Table of band gaps for crystals of space group I-4m2

Using Quantum ESPRESSO, the band gaps of the 9 crystals of space group I-4m2 collected in this table were computed with AM05. All crystal structures were relaxed beforehand with PBE. Unlike the other columns, the mean atomic mass comes from the formula alone, not from the calculations.

```
crystal,band gap (eV),mean atomic mass (u)
Zn4CdTe5,0.90,101
CoPtB2,0.00,69
Y2ScInN4,0.77,49
ZrNbSi2O8,0.00,31
ZrHfSi2O8,4.64,38
AlGa4Sb5,0.00,91
Zn4CdSe5,0.86,77
FeCoB2,0.00,34
Y2GaInN4,1.34,52
```

Comparing the mean atomic mass with the band gap across the table reveals no systematic trend.